The following table presents the work function and density of states near the Fermi level of 7 films with (11-20) faces, as calculated with PBEsol using VASP.

| crystal | crystal structure | film | work function (eV) | DOS within 0.2 eV of the Fermi level (states/eV per atom) |
|---|---|---|---|---|
| Y(11-20) | hcp | 9.0 Å | 3.043 | 2.0 |
| Al3Co(11-20) | R-3m | 8.4 Å | 4.144 | 0.7 |
| PdTe2(11-20) | CdI2 type | 4.0 Å | 4.252 | 0.6 |
| TaNbC2(11-20) | P-6m2 | 7.4 Å | 4.149 | 0.5 |
| Ta2CS(11-20) | – | 8 Å, C at the surface | 4.126 | 0.5 |
| TaN(11-20) | WC type | 13.2 Å | 4.511 | 0.4 |
| Ag6Au(11-20) | R-3 | 3.8 Å | 4.534 | 0.3 |

The density of states near the Fermi level ranges from 0.3 states/eV per atom for Ag6Au(11-20) to 2.0 states/eV per atom for Y(11-20). The table shows a tendency for the density of states near the Fermi level to decrease as the work function increases, such that crystals with a larger work function mostly have a lower density of states near the Fermi level. PdTe2(11-20) and Ta2CS(11-20) do not follow the tendency. The work function is 4.252 eV for PdTe2(11-20) and 4.126 eV for Ta2CS(11-20), so larger for PdTe2(11-20), while the density of states near the Fermi level of PdTe2(11-20) (0.6 states/eV per atom) is higher than that of Ta2CS(11-20) (0.5 states/eV per atom).